# Results for crystals of three elements: minimum direct gaps

For this part of the work we calculated the minimum direct gaps of 11 crystals of three elements, using GLLB-SC as implemented in GPAW, and the results are collected in the table below. We took the crystal structures as relaxed earlier with PBE. The column for mean atomic mass is derived from the formulas alone and required no calculation.

| crystal | minimum direct gap (eV) | mean atomic mass (u) |
|---|---|---|
| SrTiO3 (cubic perovskite) | 4.138 | 36.70 |
| CdZnS2 (R3m) | 2.488 | 60.48 |
| InTlTe2 (I4/mcm) | 1.501 | 143.60 |
| Ga2HgS4 (I-4) | 2.788 | 66.90 |
| Sc2BiN3 (Immm) | 1.664 | 56.82 |
| ZnCdTe2 (P6_3mc) | 1.190 | 108.25 |
| CdSn2O5 (Cmcm) | 2.049 | 53.73 |
| AlGa2N3 (Imm2) | 3.747 | 34.74 |
| NaSrP (P-62m) | 3.062 | 47.19 |
| HfGe2N4 (Pm) | 2.631 | 54.25 |
| MgSiP2 (Pna2_1) | 3.330 | 28.58 |

There is a general tendency for the minimum direct gap to be smaller where the mean atomic mass is higher, even if not every crystal follows it. This tendency does not hold everywhere. Ga2HgS4 has a higher mean atomic mass than CdSn2O5 (66.90 u against 53.73 u), yet its minimum direct gap of 2.788 eV is larger than the 2.049 eV of CdSn2O5. The 3 crystals that contain cadmium have a mean minimum direct gap of 1.909 eV, against 2.858 eV for the remaining ones.